Elastic constant C33 and elastic constant C44 for crystals of space group I4/mmm

Below are 9 crystals of space group I4/mmm with their elastic constant C33 and elastic constant C44. All values come from SevenNet-0 calculations run in SevenNet 0.13.0.

```
crystal	C33 (GPa)	C44 (GPa)
Sr4Sb2O	63.48	9.42
Sr4Bi2O	57.54	9.58
ThPd2Ge2	164.85	12.88
Sr4As2O	73.55	14.11
ThOs2Ge2	195.41	15.25
Au	189.55	18.60
ScNi2Ge2	173.90	24.08
Sr4P2O	98.70	26.96
Hf4CN2	336.12	69.46
```

Of all entries, Hf4CN2 reaches the highest elastic constant C44 with 69.46 GPa, while Sr4Sb2O stays at 9.42 GPa, the lowest value listed. The elastic constant C44 mostly follows the elastic constant C33. A crystal whose elastic constant C33 is higher usually also has a higher elastic constant C44. Compare ThOs2Ge2 and Sr4P2O: the elastic constant C33 of ThOs2Ge2 is higher (195.41 GPa against 98.70 GPa), while its elastic constant C44 of 15.25 GPa is lower than the 26.96 GPa of Sr4P2O. In the series Sr4P2O 26.96 GPa, Sr4As2O 14.11 GPa, Sr4Sb2O 9.42 GPa, Sr4Bi2O 9.58 GPa, the elastic constant C44 does not change in one direction only.